Here are the mean nearest-neighbour distance and density of states near the Fermi level I got for 13 crystals that contain nickel. All values were calculated in SIESTA with PW91.

```
crystal,mean nearest-neighbour distance (Å),DOS within 0.2 eV of the Fermi level (states/eV per atom)
YNi2B2C (I4/mmm),1.8658,0.5
Ni3C (R-3c),1.8871,0.7
Ni2Si (P6_3/mmc),2.3346,0.6
FeNi (CsCl type),2.4756,1.6
Fe2Ni (I4/mmm),2.5103,0.8
MnCoNi5Pd (Pmm2),2.5253,1.2
Ni2AuSn (P-6m2),2.5434,0.6
Ni3Pd (Cmmm),2.5635,1.7
Ni4CuAuSn2 (R-3m),2.5820,0.6
Ni3Cu3Sn2 (R-3m),2.5966,0.4
NiPd (R-3m),2.6271,1.6
ZrNi (Cmcm),2.6494,0.7
Zr2Ni (I4/mcm),2.7103,1.1
```

The smallest mean nearest-neighbour distance belonged to YNi2B2C (1.8658 Å) and the largest mean nearest-neighbour distance to Zr2Ni (2.7103 Å). Across these crystals, knowing the density of states near the Fermi level told little about the mean nearest-neighbour distance.